Each row holds one of 9 films with (001) faces. The columns give density of states near the Fermi level and work function. The values come from calculations with BLYP in SIESTA. Before these calculations, all structures were relaxed with PBEsol.

| crystal | crystal structure | film | DOS within 0.2 eV of the Fermi level (states/eV per atom) | work function (eV) |
|---|---|---|---|---|
| Li2Pt3B(001) | P4_332 | 6.8 Å | 0.3 | 4.052 |
| HfN(001) | rock salt | 9.0 Å | 0.4 | 1.506 |
| Al4Ni3(001) | C2/m | 13.6 Å | 0.5 | 3.717 |
| MnSi(001) | P2_13 | 6.7 Å | 0.6 | 3.750 |
| TiSi(001) | Pnma | 12.4 Å | 0.8 | 3.424 |
| MgAl2Cu(001) | Cmcm | 3.5 Å | 0.8 | 3.427 |
| AlW2(001) | Fmmm | 13.1 Å | 0.8 | 4.798 |
| ZrSi(001) | Pnma | 5.3 Å | 1.0 | 3.263 |
| CoPd(001) | C2/m | 8.7 Å | 1.3 | 4.375 |

Sorting the table by the density of states near the Fermi level does not bring the work functions into any clear order.